Using GPAW 26.7.0 with r2SCAN, we computed the minimum direct gap and effective electron mass for a set of 17 crystals that contain nitrogen, listed in the table that follows. Mean atomic masses are included for reference. They come from the formulas, not from the calculations.

| crystal | structure | minimum direct gap (eV) | electron mass (mₑ) | mean atomic mass (u) |
|---|---|---|---|---|
| NaNO3 | R-3c | 3.9 | 2.4 | 17.0 |
| Mg3Si2Ge2SnN8 | P1 | 2.3 | 1.3 | 31.6 |
| ZrBN2Cl | I-4m2 | 3.2 | 1.3 | 33.1 |
| Ti3N2O3 | Cm | 2.1 | 0.9 | 27.5 |
| ScCuNF | P3m1 | 1.7 | 0.6 | 35.4 |
| ScGaN2 | R-3m | 3.3 | 0.5 | 35.7 |
| ZrSi4GeN8 | I-4 | 3.0 | 0.5 | 27.7 |
| Al3BN4 | P-43m | 4.0 | 0.5 | 18.5 |
| TaAgN2 | R-3m | 1.5 | 0.4 | 79.2 |
| Si3GeSn2N8 | Pm | 2.3 | 0.3 | 36.2 |
| CaGeN2 | R-3m | 2.1 | 0.3 | 35.2 |
| AlN | wurtzite | 4.9 | 0.3 | 20.5 |
| NaHfCuN2 | P-4m2 | 1.1 | 0.3 | 58.6 |
| YAl2GaN4 | P-42m | 3.0 | 0.2 | 33.6 |
| SrMg2N2 | P-3m1 | 2.4 | 0.2 | 32.8 |
| Y2AlIn3N6 | Amm2 | 1.2 | 0.1 | 52.8 |
| AlIn3N4 | Pm | 0.7 | 0.1 | 53.4 |

On the whole, the minimum direct gap and the mean atomic mass run against each other: where the minimum direct gap is larger, the mean atomic mass tends to be lower. Not every crystal fits, though. ScGaN2 has a minimum direct gap of 3.3 eV against 2.1 eV for Ti3N2O3, but its mean atomic mass, at 35.7 u, is higher than the 27.5 u of Ti3N2O3.